**Calculated outward shift of the neighbours, maximum shift of a host atom and defect formation energy of lithium vacancies**

The table covers 15 lithium vacancies. Its columns give the outward shift of the neighbours, maximum shift of a host atom and defect formation energy. Every value comes from a calculation with PET-OMAD-S in UPET.

```json
[
  {"crystal": "Li", "crystal structure": "R-3m", "defect": "Li vacancy, +2% biaxial strain in the (111) plane, cell of 35 atoms", "mean outward shift of neighbours (Å)": -0.04, "max. shift of a host atom (Å)": 0.076, "defect formation energy (eV)": 0.6},
  {"crystal": "LiPdPt6", "crystal structure": "P4/mmm", "defect": "Li vacancy, cell of 31 atoms", "mean outward shift of neighbours (Å)": -0.02, "max. shift of a host atom (Å)": 0.025, "defect formation energy (eV)": 2.4},
  {"crystal": "LiPb", "crystal structure": "CsCl type", "defect": "Li vacancy, cell of 31 atoms", "mean outward shift of neighbours (Å)": -0.09, "max. shift of a host atom (Å)": 0.094, "defect formation energy (eV)": 0.2},
  {"crystal": "Li15Si4", "crystal structure": "I-43d", "defect": "Li vacancy (13-fold site), cell of 37 atoms", "mean outward shift of neighbours (Å)": -0.05, "max. shift of a host atom (Å)": 0.407, "defect formation energy (eV)": 1.2},
  {"crystal": "Li4Cd2SnPb", "crystal structure": "R-3m", "defect": "Li vacancy (14-fold site), cell of 31 atoms", "mean outward shift of neighbours (Å)": -0.05, "max. shift of a host atom (Å)": 0.215, "defect formation energy (eV)": 0.9},
  {"crystal": "Li2MgSi", "crystal structure": "P-43m", "defect": "Li vacancy (site 2 of 3), cell of 31 atoms", "mean outward shift of neighbours (Å)": -0.38, "max. shift of a host atom (Å)": 0.775, "defect formation energy (eV)": 0.7},
  {"crystal": "LiPt", "crystal structure": "WC type", "defect": "Li vacancy, cell of 35 atoms", "mean outward shift of neighbours (Å)": -0.05, "max. shift of a host atom (Å)": 0.102, "defect formation energy (eV)": 0.1},
  {"crystal": "LiGa2Ir", "crystal structure": "I4/mmm", "defect": "Li vacancy, +1.5% biaxial strain in the (001) plane, cell of 31 atoms", "mean outward shift of neighbours (Å)": -0.05, "max. shift of a host atom (Å)": 0.114, "defect formation energy (eV)": 0.8},
  {"crystal": "Li3GaIn", "crystal structure": "R3m", "defect": "Li vacancy (next to 3 Ga, 4 In and 7 Li), cell of 34 atoms", "mean outward shift of neighbours (Å)": -0.13, "max. shift of a host atom (Å)": 0.626, "defect formation energy (eV)": 0.8},
  {"crystal": "Li2GaRh", "crystal structure": "F-43m", "defect": "Li vacancy (next to 4 Ga and 4 Li), cell of 31 atoms", "mean outward shift of neighbours (Å)": -0.13, "max. shift of a host atom (Å)": 0.191, "defect formation energy (eV)": 1.1},
  {"crystal": "LiAsSe2", "crystal structure": "C2/m", "defect": "Li vacancy, cell of 31 atoms", "mean outward shift of neighbours (Å)": 0.02, "max. shift of a host atom (Å)": 0.066, "defect formation energy (eV)": 2.7},
  {"crystal": "LiAu2", "crystal structure": "CdI2 type", "defect": "Li vacancy, +1.2% biaxial strain in the (0001) plane, cell of 26 atoms", "mean outward shift of neighbours (Å)": -0.04, "max. shift of a host atom (Å)": 0.102, "defect formation energy (eV)": 1.2},
  {"crystal": "LiPd7", "crystal structure": "Fm-3m", "defect": "Li vacancy, cell of 31 atoms", "mean outward shift of neighbours (Å)": -0.02, "max. shift of a host atom (Å)": 0.022, "defect formation energy (eV)": 1.2},
  {"crystal": "NaLiSc2Te4", "crystal structure": "P4/mmm", "defect": "Li vacancy, cell of 31 atoms", "mean outward shift of neighbours (Å)": -0.02, "max. shift of a host atom (Å)": 0.105, "defect formation energy (eV)": 2.2},
  {"crystal": "Li2InAg", "crystal structure": "F-43m", "defect": "Li vacancy (next to 4 In and 4 Li), cell of 31 atoms", "mean outward shift of neighbours (Å)": -0.11, "max. shift of a host atom (Å)": 0.141, "defect formation energy (eV)": 0.9}
]
```

The maximum shift of a host atom tends to fall as the outward shift of the neighbours rises. It is mostly smaller where the outward shift of the neighbours is larger. The Li vacancy in Li15Si4 is an exception. Its outward shift of the neighbours is larger than that of the Li vacancy in Li2InAg, -0.05 Å against -0.11 Å. Yet its maximum shift of a host atom is larger, 0.407 Å against 0.141 Å. The maximum shift of a host atom ranges from 0.022 Å for the Li vacancy in LiPd7 to 0.775 Å for the Li vacancy in Li2MgSi. Each defect is neutral. Its energy assumes that atoms go to or come from the pure elements.